Crystals of two elements: cohesive energies

For 14 crystals of two elements, the table gives the cohesive energies. These are calculated values, obtained with r2SCAN+rVV10 in the unnamed code. The mean atomic mass is not a result of the calculations. It follows directly from the formula of each crystal.

```
crystal               cohesive energy (eV/atom)  mean atomic mass (u)
Hf2Si (I4/mcm)                              6.9                128.35
WSe2 (P-6m2)                                5.2                113.93
CoSb (NiAs type)                            3.9                 90.35
SnCl (P6_3mc)                               3.1                 77.08
ZnSe (F-43m)                                3.0                 72.18
Zr2Si (I4/mcm)                              6.4                 70.18
Mo2N (I4_1/amd)                             6.0                 68.64
Ta2O5 (Pbam)                                7.5                 63.13
Ta2O5 (Pmmn)                                7.5                 63.13
Ge3Si (I4/mmm)                              3.6                 61.49
Na2Te (antifluorite)                        2.7                 57.86
NiAl (CsCl type)                            5.0                 42.84
Ti3Al (P6_3/mmc)                            4.9                 42.65
Li2O (antifluorite)                         4.0                  9.96
```

We find no clear connection between the mean atomic mass and the cohesive energy of these crystals. The 3 crystals that contain oxygen have a mean cohesive energy of 6.3 eV/atom, the others one of 4.6 eV/atom.